Table of elastic constant C12, lattice parameter c, maximum zone-centre phonon frequency without LO shift and elastic constant C13 for crystals of space group P-6 that contain phosphorus

The table below lists the elastic constant C12, lattice parameter c, maximum zone-centre phonon frequency without LO shift and elastic constant C13 of 7 crystals of space group P-6 that contain phosphorus, all calculated with PET-OMAD-S in UPET 0.3.1.

\begin{tabular}{lrrrr}
\hline
crystal & C12 (GPa) & c (Å) & max. phonon at Γ, no LO shift (cm⁻¹) & C13 (GPa) \\
\hline
Cd3Ag3AsP2 & 83 & 4.0186 & 249.49 & 68 \\
TaReMoP3 & 127 & 3.1968 & 414.42 & 212 \\
TaNbMoP3 & 121 & 3.2870 & 381.47 & 159 \\
Ag3Pb3AsP2 & 61 & 4.4040 & 202.36 & 61 \\
TaWMoP3 & 132 & 3.2351 & 403.20 & 187 \\
TaVMoP3 & 112 & 3.2217 & 404.14 & 155 \\
Zr3Si3P8 & 117 & 3.4944 & 464.93 & 38 \\
\hline
\end{tabular}

Of all the crystals here, TaWMoP3 has the highest elastic constant C12 (132 GPa) and Ag3Pb3AsP2 the lowest (61 GPa). There is a clear tendency here for a higher elastic constant C13 to come with a higher elastic constant C12.

The trend does not hold for Cd3Ag3AsP2 and Zr3Si3P8. With 68 GPa against 38 GPa, Cd3Ag3AsP2 is the one whose elastic constant C13 is higher, but its elastic constant C12 is lower (83 GPa against 117 GPa). Among the 4 crystals that contain molybdenum, the mean elastic constant C12 is 123 GPa. The remaining crystals average 87 GPa.